# Calculated mean nearest-neighbour distance and basal-plane lattice thermal conductivity at 300 K of crystals of space group P6_3/mmc

I calculated the mean nearest-neighbour distance and basal-plane lattice thermal conductivity at 300 K of 12 crystals of space group P6_3/mmc with PET-MAD-S 1.6, using UPET 0.3.1, and put the results in the table below. The mean atomic mass column comes straight from the chemical formula, not from the calculations.

```
crystal  mean nearest-neighbour distance (Å)  mean atomic mass (u)  basal-plane lattice thermal conductivity at 300 K (W/(m K))
LiBC                                    1.84                    10                                                        106.3
GaCuO2                                  1.89                    41                                                         19.6
CuScO2                                  1.90                    35                                                         20.9
GaAgO2                                  2.02                    52                                                         19.3
ScAuO2                                  2.07                    68                                                         15.5
ScAgO2                                  2.08                    46                                                         20.1
ScN                                     2.14                    29                                                         46.0
NaNbO2                                  2.20                    37                                                         38.4
Si                                      2.36                    28                                                        130.6
LiNbS2                                  2.51                    41                                                         21.8
NaNbSe2                                 2.71                    68                                                         12.2
CaSe                                    2.90                    60                                                          8.8
```

I get the highest basal-plane lattice thermal conductivity at 300 K for Si, 130.6 W/(m K), and the lowest basal-plane lattice thermal conductivity at 300 K for CaSe, 8.8 W/(m K). As a rough trend, the entries with a higher basal-plane lattice thermal conductivity at 300 K have a lower mean atomic mass. I'd point to ScAuO2 and CaSe as one exception. The basal-plane lattice thermal conductivity at 300 K is 15.5 W/(m K) for ScAuO2 and 8.8 W/(m K) for CaSe, while the mean atomic mass is 68 u for ScAuO2 and 60 u for CaSe, so the mean atomic mass of ScAuO2 is higher despite its higher basal-plane lattice thermal conductivity at 300 K.